# Films with (110) faces: calculated ionisation energy, electron affinity and minimum direct gap

Gathered in the table are 9 films with (110) faces, together with their ionisation energy, electron affinity and minimum direct gap as calculated with GPAW 26.7.0 using PBE. The geometries entering these calculations stem from an earlier relaxation with PBEsol.

| crystal | crystal structure | film | ionisation energy (eV) | electron affinity (eV) | minimum direct gap (eV) |
|---|---|---|---|---|---|
| SiSn(110) | zinc blende | 8.5 Å, H-capped | 4.583 | 3.3 | 1.238 |
| CsI(110) | CsCl type | 15.9 Å | 4.925 | 1.4 | 3.521 |
| InAlN2(110) | I-42d | 6.6 Å | 5.244 | 4.2 | 1.354 |
| BeTe(110) | zinc blende | 6.0 Å | 5.397 | 4.3 | 1.801 |
| In2Se3(110) | Imm2 | 3.9 Å | 5.406 | 3.6 | 2.048 |
| ZnSe(110) | zinc blende | 13.9 Å | 5.630 | 3.9 | 1.777 |
| GaN(110) | zinc blende | 6.4 Å | 5.830 | 4.1 | 1.862 |
| NaCl(110) | rock salt | 15.8 Å | 6.248 | 1.8 | 4.404 |
| BeO(110) | P4_2/mnm | 8.2 Å | 6.873 | 1.0 | 5.868 |

Taken together, the entries show the ionisation energy growing with the minimum direct gap in most cases, so that a larger minimum direct gap mostly goes with a higher ionisation energy. One pair that goes against it is CsI(110) and ZnSe(110). Although CsI(110) has the larger minimum direct gap, 3.521 eV compared with 1.777 eV, its ionisation energy of 4.925 eV is lower than the 5.630 eV of ZnSe(110). The largest minimum direct gap in the set belongs to BeO(110) (5.868 eV), and the smallest to SiSn(110) (1.238 eV).